Calculated elastic constant C11, minimum direct gap and bulk modulus of crystals that contain sulfur

We report here the elastic constant C11, minimum direct gap and bulk modulus of 13 crystals that contain sulfur, as calculated at the PBEsol level in VASP 6.6.1.

```
crystal     structure  C11 (GPa)  minimum direct gap (eV)  bulk modulus (GPa)
Li2ZnSiS4         I-4         70                    3.331                  48
Na2Li2SeS         R3m         47                    2.602                  32
LaTlS2           R-3m         82                    2.371                  46
LaYS3            P3m1        103                    2.042                  66
Bi2SO2         I4/mmm        173                    1.595                  93
Zn2BeCd3S6       P3m1         94                    1.398                  69
Na2Cd3S4        P-43m         62                    1.347                  42
CoAsS           P2_13        365                    1.114                 159
PtTeS           F-43m         66                    0.774                  46
Ca4PdS6          R-3c         84                    0.690                  50
InTlS2         I4/mcm         52                    0.651                  33
Sn2SeS3          R-3m         75                    0.621                  40
NaCuS          P4/nmm        110                    0.353                  55
```

The highest elastic constant C11 in the table is that of CoAsS (365 GPa), and the lowest is that of Na2Li2SeS (47 GPa). In general, the elastic constant C11 tends to be higher where the bulk modulus is higher. The comparison of Zn2BeCd3S6 with NaCuS runs counter to this trend. Although Zn2BeCd3S6 has the higher bulk modulus of the two (69 GPa against 55 GPa), its elastic constant C11 is lower (94 GPa against 110 GPa). PtTeS also departs from the trend when compared with Sn2SeS3, as it combines a higher bulk modulus (46 GPa versus 40 GPa) with a lower elastic constant C11 (66 GPa versus 75 GPa).